The following table summarises calculated density and volume per atom for 9 crystals of space group Fm-3m, obtained with BLYP+D3(BJ) in VASP. The mean atomic mass listed in the table is obtained from the formula, not from the calculations.

| crystal | density (g/cm³) | mean atomic mass (u) | volume per atom (Å³) |
|---|---|---|---|
| Mn3Si | 7.333 | 48.22 | 10.9 |
| Rb3Tl | 3.686 | 115.20 | 51.9 |
| Na3In | 2.994 | 45.95 | 25.5 |
| Li3Rh | 4.530 | 30.93 | 11.3 |
| LaH3 | 5.660 | 35.48 | 10.4 |
| Na3Ga | 2.499 | 34.67 | 23.0 |
| Ti3Si | 5.002 | 42.92 | 14.2 |
| Li3Sn | 3.862 | 34.88 | 15.0 |
| Ba2CaMoO6 | 5.605 | 50.67 | 15.0 |

Of the crystals listed, Mn3Si has the highest density (7.333 g/cm³), while the lowest density belongs to Na3Ga (2.499 g/cm³). In these crystals, a higher density generally goes along with a smaller volume per atom.

The trend does not hold for every pair. For Rb3Tl the density is 3.686 g/cm³, higher than the 2.499 g/cm³ of Na3Ga, but the volume per atom of Rb3Tl is 51.9 Å³, which is larger than the 23.0 Å³ found for Na3Ga. Rb3Tl is denser than Na3Ga even though its volume per atom is larger. The reason is that its atoms are heavier on average, 115.20 u against 34.67 u. Since density is the mean atomic mass divided by the volume per atom, the heavier atoms more than make up for the extra room. A further exception is found in Ba2CaMoO6 and Li3Rh. With 5.605 g/cm³, Ba2CaMoO6 has a higher density than Li3Rh, which has 4.530 g/cm³, but the volume per atom of Ba2CaMoO6, 15.0 Å³, is larger than the 11.3 Å³ of Li3Rh. Although the atoms of Ba2CaMoO6 take up more room than those of Li3Rh, Ba2CaMoO6 is the denser of the two. This is because its mean atomic mass is higher, 50.67 u compared with 30.93 u, and density is mean atomic mass divided by volume per atom.